### Computed effective hole mass and band gap in crystals of three elements

For 12 crystals of three elements, the effective hole mass and band gap were calculated with LDA, using PySCF. The values are collected below. Before these calculations, the structures had been relaxed with r2SCAN.

```
crystal,structure,hole mass (mₑ),band gap (eV)
SrCa2S3,P-3m1,0.466,2.4
NbTlPt,half-Heusler,0.200,0.7
SiSn3C4,P-43m,0.512,1.8
CsPbBr3,cubic perovskite,0.136,1.4
HfRhP,half-Heusler,0.322,0.8
Ag3PS3,R3c,0.581,1.1
TaIrGe,half-Heusler,0.605,0.9
LiAlS2,P6_3/mmc,0.733,1.8
Ag3AsS3,R3c,0.558,1.0
TiPdGe,half-Heusler,0.841,0.7
SrCa2Se3,P-3m1,0.364,2.1
Al3As2P,I-4m2,0.265,1.5
```

Of the crystals in the table, TiPdGe has the largest effective hole mass, 0.841 mₑ, and CsPbBr3 the smallest, 0.136 mₑ. Knowing the effective hole mass of a crystal in this set says little about its band gap.